Mean nearest-neighbour distance and minimum direct gap for crystals of four elements, as calculated

For 16 crystals of four elements, the table gives the mean nearest-neighbour distance and minimum direct gap. These are calculated values, obtained with PBE in the unnamed code. The mean atomic mass column is read off the formula of each crystal and was not calculated.

```
crystal       structure  mean nearest-neighbour distance (Å)  mean atomic mass (u)  minimum direct gap (eV)
BaSrZr2O6        P4/mmm                                2.265                  50.3                    3.523
La2ScGaO6         P-6m2                                2.088                  48.8                    3.153
Li2TaAsO6           R-3                                1.894                  36.6                    3.118
Ba3CaNb2O9        P-3m1                                2.188                  52.1                    2.959
AlGa2InO6            R3                                1.949                  37.7                    2.510
BaSrTi2O6           R3m                                2.048                  41.7                    2.413
CaTi2PbO6        P4/mmm                                2.110                  43.9                    2.057
Sr3HfTi2O9       P4/mmm                                2.141                  45.4                    2.048
Ba2VGaO6           Pmm2                                2.044                  49.1                    1.609
Ba2YInTe5        Cmc2_1                                3.042                 124.0                    0.727
NaTa3Zn2O10      P4/mmm                                2.055                  53.5                    0.656
Sc2GeTe2S2        I-4m2                                2.700                  68.8                    0.634
HgSnPb4Te6        P-3m1                                3.211                 159.5                    0.592
Sc2Ge3Te3Se3       C2/m                                2.787                  84.3                    0.584
GeSn2Te2Se         P3m1                                2.948                 107.4                    0.383
HfNbCrN3           P3m1                                2.105                  60.9                    0.254
```

- Of all the crystals in the table, HgSnPb4Te6 has the largest mean nearest-neighbour distance, 3.211 Å, and Li2TaAsO6 the smallest, 1.894 Å.
- As a rule of thumb, a larger mean nearest-neighbour distance goes with a higher mean atomic mass in this table, with some exceptions.
- Sr3HfTi2O9 and NaTa3Zn2O10 go against this. Although Sr3HfTi2O9 has the larger mean nearest-neighbour distance of the two (2.141 Å and 2.055 Å), its mean atomic mass of 45.4 u is lower than the 53.5 u of NaTa3Zn2O10.